This page collects gap between filled and empty levels and outward shift of the neighbours for 6 point defects in crystals that contain tungsten. All values come from PBE+D3(BJ) calculations in VASP.

| crystal | crystal structure | defect | gap between filled and empty levels (eV) | mean outward shift of neighbours (Å) |
|---|---|---|---|---|
| W4SeS7 | Pm | Se-on-S antisite (site 5 of 7), cell of 24 atoms | 0.839 | 0.02 |
| W5Se4S6 | Cm | Se-on-S antisite (site 4 of 6), cell of 30 atoms | 0.875 | 0.02 |
| W3MoSe8 | Pmm2 | Mo-on-W antisite (site 1 of 3), cell of 24 atoms | 0.795 | 0.00 |
| WMoO4 | P-6m2 | O vacancy (next to 3 Mo), cell of 23 atoms | 0.128 | -0.01 |
| WMo3Se2S6 | P3m1 | S-on-Se antisite (next to 3 Mo), cell of 36 atoms | 0.529 | -0.03 |
| WTeS | P-3m1 | Te vacancy, −2.25% biaxial strain in the (0001) plane, cell of 23 atoms | 0.108 | -0.10 |

The table shows a tendency for gap between filled and empty levels and outward shift of the neighbours to rise together. The tendency does not hold for the S-on-Se antisite in WMo3Se2S6 and the O vacancy in WMoO4. With 0.529 eV against 0.128 eV, the S-on-Se antisite in WMo3Se2S6 has the larger gap between filled and empty levels, yet its outward shift of the neighbours (-0.03 Å) is smaller than that of the O vacancy in WMoO4 (-0.01 Å).